## Density of states near the Fermi level and work function of films with (10-10) faces

The table lists density of states near the Fermi level and work function for 13 films with (10-10) faces, all calculated with PBE in VASP 6.6.1.

```
crystal,crystal structure,film,DOS within 0.2 eV of the Fermi level (states/eV per atom),work function (eV)
TaN(10-10),P-62m,16.6 Å,0.25,4.4
Sc4In2AsN5(10-10),–,"11 Å, As at the surface",0.26,4.0
HfSi(10-10),NiAs type,12.9 Å,0.27,4.5
Al2Cu(10-10),CdI2 type,7.5 Å,0.34,4.1
Ta2VC3(10-10),P-3m1,10.8 Å,0.39,4.2
MoC(10-10),–,"10 Å, C at the surface",0.41,4.4
NbN(10-10),–,"8 Å, Nb at the surface",0.47,3.6
Al2In(10-10),CdI2 type,8.0 Å,0.49,4.0
NbC(10-10),P6_3/mmc,9.6 Å,0.58,3.8
TiTaAlC(10-10),P-3m1,10.7 Å,0.60,3.9
FeGe(10-10),P6/mmm,7.2 Å,0.88,4.5
NiCuTe2(10-10),P-3m1,7.2 Å,0.91,4.7
Hf(10-10),–,"11 Å, Hf at the surface",1.32,3.9
```

Here, knowing the work function of a crystal says little about its density of states near the Fermi level.